## The mean nearest-neighbour distance and density of crystals of three elements

I ran HSE06+D3 calculations in VASP 6.6.1 for 16 crystals of three elements, and the table collects the resulting mean nearest-neighbour distance and density. I include the mean atomic mass for reference. It depends only on the formula.

| crystal | mean atomic mass (u) | mean nearest-neighbour distance (Å) | density (g/cm³) |
|---|---|---|---|
| H3C4S (P2_1/c) | 10.39 | 1.20 | 1.44 |
| FeC5O5 (C2/c) | 17.81 | 1.20 | 1.86 |
| AgC2N3 (Cmcm) | 28.99 | 1.33 | 3.12 |
| AgCN (P6mm) | 44.63 | 1.44 | 3.69 |
| C4S3Cl4 (P-1) | 26.00 | 1.64 | 1.91 |
| NbGaF8 (Cmmm) | 31.46 | 1.84 | 4.03 |
| GeSeS (P2_1/c) | 61.22 | 2.27 | 3.70 |
| GaInS3 (Cmc2_1) | 56.14 | 2.33 | 4.14 |
| AlSbBr6 (C2/m) | 78.52 | 2.37 | 3.50 |
| Al5In3Se8 (Cm) | 69.45 | 2.46 | 4.26 |
| Ga2TeSe (P3m1) | 86.50 | 2.51 | 5.14 |
| ZrHfSe6 (P-1) | 92.94 | 2.52 | 6.44 |
| Sb5As3Se12 (Pm) | 89.06 | 2.53 | 5.53 |
| Zr2SeS3 (P-3m1) | 59.60 | 2.58 | 4.13 |
| GeSbTe3 (R-3) | 115.44 | 2.65 | 5.86 |
| Sc2Te2S (R-3m) | 75.43 | 2.78 | 4.79 |

The density barely separates AgCN (3.69 g/cm³) from GeSeS (3.70 g/cm³). The mean nearest-neighbour distance does, at 1.44 Å against 2.27 Å. I see a general tendency for the mean nearest-neighbour distance to be larger when the density is higher. It is a tendency, not a law.

The rule does not hold for ZrHfSe6 compared with Sc2Te2S. Its density is higher (6.44 g/cm³ versus 4.79 g/cm³), but its mean nearest-neighbour distance is smaller (2.52 Å versus 2.78 Å). NbGaF8 and AlSbBr6 also go against the trend. With 4.03 g/cm³, the density of NbGaF8 is higher than the 3.50 g/cm³ of AlSbBr6, but its mean nearest-neighbour distance is smaller, at 1.84 Å compared with 2.37 Å.